The table summarizes PBEsol results from VASP 6.6.1 for the Grüneisen parameter, band gap and heat capacity at 300 K of 6 crystals that contain gallium.

| crystal | structure | Grüneisen parameter at 300 K | band gap (eV) | isobaric heat capacity at 300 K (J/(K·mol of atoms)) |
|---|---|---|---|---|
| GaAgTe2 | I-42d | 0.73 | 0.3 | 24 |
| GaIr | CsCl type | 2.48 | 0.0 | 24 |
| NbGa3 | I4/mmm | 1.81 | 0.0 | 24 |
| GaInF6 | R-3 | 0.58 | 4.4 | 21 |
| ScAlGa2N4 | Cmmm | 2.17 | 0.4 | 19 |
| Sc3GaN4 | Cm | 0.78 | 1.2 | 19 |

Looking down the table, the crystals with a higher heat capacity at 300 K mostly show a smaller band gap. Still, there are departures from the trend, such as GaInF6 and ScAlGa2N4. Here GaInF6 has the higher heat capacity at 300 K, at 21 J/(K·mol of atoms) against 19 J/(K·mol of atoms), while its band gap is larger, at 4.4 eV against 0.4 eV.